Here are 11 bismuth-doped crystals with their maximum gap near the Fermi level, change in volume per atom and distance to the site's neighbours. The values were calculated with r2SCAN+D3(BJ)-ATM, using the unnamed plane-wave code.

| crystal | crystal structure | defect | max. gap near the Fermi level (eV) | change in volume (%) | mean distance to neighbours (Å) |
|---|---|---|---|---|---|
| ZrSiO4 | I4_1/amd | Bi-doped, cell of 48 atoms | 2.617 | 3.7 | 2.028 |
| SiC | P6_3mc | Bi-doped, cell of 48 atoms | 2.239 | 2.7 | 2.136 |
| GaS | R-3m | Bi-doped, cell of 52 atoms | 1.667 | 1.8 | 2.630 |
| AlAs | zinc blende | Bi-doped, cell of 54 atoms | 1.622 | 1.3 | 2.633 |
| HfS2 | CdI2 type | Bi-doped, cell of 27 atoms | 1.552 | 1.0 | 2.712 |
| GeSnO4 | Cmmm | Bi-doped, cell of 24 atoms | 0.816 | 6.8 | 2.165 |
| Sb2AsS2 | C2/m | Bi-doped, cell of 30 atoms | 0.410 | 2.5 | 2.861 |
| Ga4CdSb4Se | R3m | Bi-doped, cell of 40 atoms | 0.389 | 1.1 | 2.751 |
| Ca3SiO | Imma | Bi-doped, cell of 40 atoms | 0.272 | 0.8 | 3.399 |
| Ga4SnSb2Te | I-42m | Bi-doped, cell of 32 atoms | 0.232 | 0.1 | 2.727 |
| As2Te3 | R-3m | Bi-doped, cell of 35 atoms | 0.219 | -1.0 | 2.942 |

As a rough guide, the crystals whose distance to the site's neighbours is larger are mostly the ones whose maximum gap near the Fermi level is smaller. The tendency does not hold for Bi-doped AlAs and Bi-doped GeSnO4. Although Bi-doped AlAs has a larger distance to the site's neighbours (2.633 Å against 2.165 Å), its maximum gap near the Fermi level (1.622 eV) is larger than that of Bi-doped GeSnO4 (0.816 eV). A similar distance to the site's neighbours does not guarantee a similar maximum gap near the Fermi level. Bi-doped HfS2 and Bi-doped Ga4SnSb2Te sit at 2.712 Å and 2.727 Å, yet their maximum gap near the Fermi level values are 1.552 eV and 0.232 eV. Averaged over the 3 crystals that contain antimony, the maximum gap near the Fermi level is 0.344 eV. For the remaining crystals the mean is 1.375 eV.